Crystals that contain antimony: minimum direct gaps

The rows hold 9 crystals that contain antimony. Their minimum direct gaps are calculated values, obtained with r2SCAN+rVV10 in VASP. The structures were relaxed beforehand with LDA. Mean atomic masses follow from the formulas. They are not results of the calculations.

| crystal | structure | mean atomic mass (u) | minimum direct gap (eV) |
|---|---|---|---|
| In3SbAsP | Imm2 | 95.4 | 0.289 |
| B3SbAsP | Imm2 | 43.3 | 0.627 |
| Li2TaSbO6 | C2/m | 41.3 | 3.985 |
| Al3SbAsP | Imm2 | 51.4 | 1.540 |
| Ga3SbAsP | Imm2 | 72.8 | 0.784 |
| Al6Sb2As3P | Pmm2 | 55.1 | 1.078 |
| GaAlSb2 | Cm | 85.1 | 0.660 |
| AlIn6Sb3As4 | Imm2 | 98.6 | 0.218 |
| In4Sb2AsP | I-4 | 101.1 | 0.425 |

- Sort the rows by mean atomic mass, and the minimum direct gap mostly falls.
- Ga3SbAsP and B3SbAsP go against this. Ga3SbAsP has the higher mean atomic mass (72.8 u against 43.3 u) but the larger minimum direct gap (0.784 eV against 0.627 eV).
- Averaged over the 3 crystals that contain indium, the minimum direct gap is 0.311 eV. Over all other crystals it is 1.446 eV.
- Li2TaSbO6 has the largest minimum direct gap in the table, 3.985 eV. AlIn6Sb3As4 has the smallest minimum direct gap, 0.218 eV.
- For B3SbAsP 0.627 eV, Al3SbAsP 1.540 eV, Ga3SbAsP 0.784 eV, In3SbAsP 0.289 eV, the minimum direct gap shows no steady trend down the group.